Below are 10 crystals of space group C2/m. For each, the maximum zone-centre phonon frequency without LO shift, Debye temperature and bulk modulus were calculated with EAM, using LAMMPS 22 Jul 2025.

```
crystal     max. phonon at Γ, no LO shift (cm⁻¹)  elastic Debye temperature (K)  bulk modulus (GPa)
CuAgPd2                                   213.43                            266                 158
TaW6                                      216.91                            360                 288
Co2NiPt3                                  252.91                            282                 226
Ni4Pd                                     278.76                            373                 160
NiCu2Pt                                   284.72                            313                 179
Fe3Ni2Pt                                  285.05                            298                 162
Co4NiPt2                                  285.84                            300                 191
Fe2CoNi4Pd                                302.22                            374                 150
Fe9CoPt2                                  323.12                            409                 221
Fe2Ni5                                    439.05                            560                 250
```

Here the Debye temperature does not follow the bulk modulus in any clear way.